For 11 crystals of space group P-3m1 we calculated Fermi velocity and density of states near the Fermi level with LDA, using GPAW, and collected the results in the table. The mean atomic mass is not a result of the calculations. It follows directly from the formula.

| crystal | mean Fermi velocity (×10⁵ m/s) | DOS within 0.2 eV of the Fermi level (states/eV per atom) | mean atomic mass (u) |
|---|---|---|---|
| InAuSn2 | 9.4 | 0.351 | 137.30 |
| AgAuSn2 | 10.9 | 0.347 | 135.56 |
| AlAuTe2 | 7.1 | 0.351 | 119.79 |
| HfTaC2 | 6.1 | 0.290 | 95.87 |
| HfMoC2 | 3.3 | 0.411 | 74.62 |
| TaNbC2 | 4.4 | 0.444 | 74.47 |
| VMoC2 | 3.2 | 0.711 | 42.73 |
| Al2Ni | 6.5 | 0.372 | 37.55 |
| LiVS2 | 3.0 | 0.420 | 30.50 |
| LiTiS2 | 4.0 | 0.470 | 29.73 |
| MgAl2 | 11.7 | 0.357 | 26.09 |

There is a tendency for the Fermi velocity to be lower in crystals whose density of states near the Fermi level is higher. An exception appears with MgAl2 (density of states near the Fermi level 0.357 states/eV per atom, Fermi velocity 11.7 ×10⁵ m/s) and HfTaC2 (density of states near the Fermi level 0.290 states/eV per atom, Fermi velocity 6.1 ×10⁵ m/s): the crystal with the higher density of states near the Fermi level, MgAl2, has the higher Fermi velocity. For the density of states near the Fermi level, the two ends of the table are HfTaC2 at 0.290 states/eV per atom and VMoC2 at 0.711 states/eV per atom.